Data for films that contain oxygen: ionisation energy, electron affinity and band gap

Listed below are the ionisation energy, electron affinity and band gap of 7 films that contain oxygen. All values were obtained from calculations with BLYP in SIESTA. The structures used here were obtained beforehand by relaxation with PBEsol.

```
crystal         crystal structure    film  ionisation energy (eV)  electron affinity (eV)  band gap (eV)
Ga2O3(0001)                  R-3c   4.5 Å                     6.0                    3.59          2.409
GaCuO2(100)                Pna2_1   8.0 Å                     5.1                    4.65          0.447
ZrTiPb2O6(010)               Amm2  12.0 Å                     5.1                    2.59          2.490
HfO2(110)                I4_1/amd   4.2 Å                     4.9                    2.05          2.880
Ag2O(111)                   Pn-3m  10.9 Å                     4.8                    4.31          0.479
LuYO3(11-20)                 P3m1   3.6 Å                     4.3                    1.21          3.062
Ti2O3(10-11)                 R-3c   4.2 Å                     3.2                    2.83          0.333
```

For most entries, a larger electron affinity is accompanied by a smaller band gap. Ag2O(111) and Ti2O3(10-11) run against this tendency. Although Ag2O(111) has the larger electron affinity (4.31 eV, compared with 2.83 eV for Ti2O3(10-11)), its band gap of 0.479 eV is larger than the 0.333 eV of Ti2O3(10-11). In this set, the electron affinity is largest for GaCuO2(100) and smallest for LuYO3(11-20), with values of 4.65 eV and 1.21 eV.